### Calculated mean nearest-neighbour distance and bulk modulus of crystals that contain lutetium

Calculations with PBE in the unnamed code yield the mean nearest-neighbour distance and bulk modulus of the 10 crystals that contain lutetium in the table.

```
crystal         structure  mean nearest-neighbour distance (Å)  bulk modulus (GPa)
LuPtBi       half-Heusler                                2.893                91.9
LuNbSi2O8           I-4m2                                1.727               196.5
LaLu3S4             Pm-3m                                2.767                94.6
Lu2SeS             P4/mmm                                2.758                92.1
LuSc3Au4Sn4         P-43m                                2.824                88.1
LuMg3          Cu3Au type                                3.260                40.8
LuSc3S4             Pm-3m                                2.634                99.6
Lu3ZrS4             Pm-3m                                2.674               107.7
Lu4Se3S             Pm-3m                                2.789                87.8
LuScTa2O8              C2                                1.959               157.5
```

Crystals with a larger mean nearest-neighbour distance tend to have a lower bulk modulus. The tendency does not hold for LuPtBi and Lu4Se3S: the mean nearest-neighbour distance of LuPtBi is larger (2.893 Å against 2.789 Å), but its bulk modulus, 91.9 GPa, is higher than that of Lu4Se3S, 87.8 GPa. The mean nearest-neighbour distance ranges from 1.727 Å for LuNbSi2O8 to 3.260 Å for LuMg3.